The table below lists the mean nearest-neighbour distance and formation energy of 19 crystals that contain carbon, calculated with r2SCAN in the unnamed code. No calculation was needed for the mean atomic mass, which followed from the formula.

| crystal | mean nearest-neighbour distance (Å) | mean atomic mass (u) | formation energy (eV/atom) |
|---|---|---|---|
| Si6GeSnC4 (P1) | 2.00 | 33.99 | 0.26 |
| Hf2InC (P6_3/mmc) | 2.48 | 120.95 | −0.85 |
| TaW2Mo2C5 (P3m1) | 2.19 | 80.06 | −0.24 |
| Ti2TaC3 (Immm) | 2.18 | 52.12 | −1.01 |
| TaWMo2CN3 (P3m1) | 2.16 | 76.34 | −0.52 |
| MgBe7C4 (P-43m) | 1.92 | 11.29 | −0.10 |
| VMoC2 (R3m) | 1.97 | 42.73 | 0.16 |
| Si3Ge2C7 (Cm) | 1.71 | 26.13 | 0.57 |
| Ti2GeC (P6_3/mmc) | 2.27 | 45.09 | −0.93 |
| Ta3Mo3CN5 (P2) | 2.19 | 76.06 | −0.84 |
| SiSn5C6 (P31m) | 2.05 | 57.81 | 0.55 |
| Hf2TiCN2 (P3m1) | 2.21 | 74.15 | −1.66 |
| Hf3C2 (P4/mbm) | 2.36 | 111.90 | −0.40 |
| TiWC (R3m) | 2.10 | 81.24 | −0.44 |
| Nb3BC (Pmc2_1) | 2.18 | 60.31 | −0.51 |
| Ti3WC4 (I4/mmm) | 2.16 | 46.94 | −0.85 |
| TaC (P6_3mc) | 2.08 | 96.48 | −0.22 |
| VMo2SiC4 (P3m1) | 1.96 | 39.87 | 0.18 |
| V2SnC (P6_3/mmc) | 2.25 | 58.15 | −0.41 |

- The upper end of the formation energy range was 0.57 eV/atom, for Si3Ge2C7. The lower end was −1.66 eV/atom, for Hf2TiCN2.
- As a rule, where the mean nearest-neighbour distance was larger, the formation energy was lower.
- Hf3C2 and Ti2TaC3 went against this trend. Hf3C2 had the larger mean nearest-neighbour distance of the two (2.36 Å against 2.18 Å), yet its formation energy was higher: −0.40 eV/atom against −1.01 eV/atom.
- The tendency also failed for V2SnC compared with Ti3WC4. The mean nearest-neighbour distance was larger for V2SnC, at 2.25 Å against 2.16 Å for Ti3WC4, and yet the formation energy of V2SnC, at −0.41 eV/atom, was higher than the −0.85 eV/atom of Ti3WC4.
- Hf2TiCN2 (2.21 Å) and Nb3BC (2.18 Å) were nearly equal in mean nearest-neighbour distance. The formation energy, however, was −1.66 eV/atom for Hf2TiCN2 and −0.51 eV/atom for Nb3BC.
- A mean formation energy of 0.39 eV/atom was found for the 4 crystals that contain silicon, compared with −0.59 eV/atom for the remainder.